This table contains calculated values of band gap and electron affinity for 16 films with (001) faces that contain oxygen. All calculations were done in SIESTA 5.4.2 using PBE. All structures used here had previously been relaxed with PBEsol.

<table>
<tr><th>crystal</th><th>crystal structure</th><th>film</th><th>band gap (eV)</th><th>electron affinity (eV)</th></tr>
<tr><td>SnSO(001)</td><td>P2_13</td><td>5.7 Å</td><td>0.46</td><td>5.40</td></tr>
<tr><td>AgO(001)</td><td>I4_1/a</td><td>11.5 Å</td><td>0.25</td><td>5.54</td></tr>
<tr><td>ZnWO4(001)</td><td>–</td><td>7 Å, O at the surface</td><td>2.21</td><td>5.31</td></tr>
<tr><td>ScTaO4(001)</td><td>C2/m</td><td>19.5 Å</td><td>3.41</td><td>3.17</td></tr>
<tr><td>La2CdSnO6(001)</td><td>P2_1/c</td><td>12.0 Å</td><td>1.79</td><td>3.41</td></tr>
<tr><td>GeO2(001)</td><td>rutile</td><td>7.2 Å</td><td>0.45</td><td>6.39</td></tr>
<tr><td>AlGaO3(001)</td><td>C2/m</td><td>5.6 Å</td><td>2.13</td><td>4.54</td></tr>
<tr><td>ZrHfO4(001)</td><td>P2_1</td><td>15.6 Å</td><td>3.29</td><td>1.01</td></tr>
<tr><td>CaMoO4(001)</td><td>I4_1/a</td><td>8.5 Å</td><td>3.26</td><td>3.93</td></tr>
<tr><td>BiVO4(001)</td><td>I4_1/a</td><td>11.6 Å</td><td>2.15</td><td>4.84</td></tr>
<tr><td>WPbO4(001)</td><td>I4_1/a</td><td>8.9 Å</td><td>2.96</td><td>3.84</td></tr>
<tr><td>ZrO2(001)</td><td>P4_2/mnm</td><td>4.8 Å</td><td>2.49</td><td>1.94</td></tr>
<tr><td>BaLa2ZrO6(001)</td><td>P2_1/c</td><td>9.0 Å</td><td>2.79</td><td>1.22</td></tr>
<tr><td>YNbO4(001)</td><td>P2/c</td><td>13.1 Å</td><td>3.31</td><td>3.65</td></tr>
<tr><td>MgTa2O6(001)</td><td>P4_2/mnm</td><td>4.6 Å</td><td>1.60</td><td>5.56</td></tr>
<tr><td>RuWO4(001)</td><td>P-42_1m</td><td>11.3 Å</td><td>0.18</td><td>4.98</td></tr>
</table>

There is a tendency for the electron affinity to be smaller in crystals whose band gap is larger. This does not hold for YNbO4(001) and BaLa2ZrO6(001): YNbO4(001) has the larger band gap of the two, 3.31 eV compared with 2.79 eV, while its electron affinity of 3.65 eV is larger than the 1.22 eV of BaLa2ZrO6(001). Separating the 3 crystals that contain zirconium from the others gives mean electron affinities of 1.39 eV and 4.66 eV, respectively.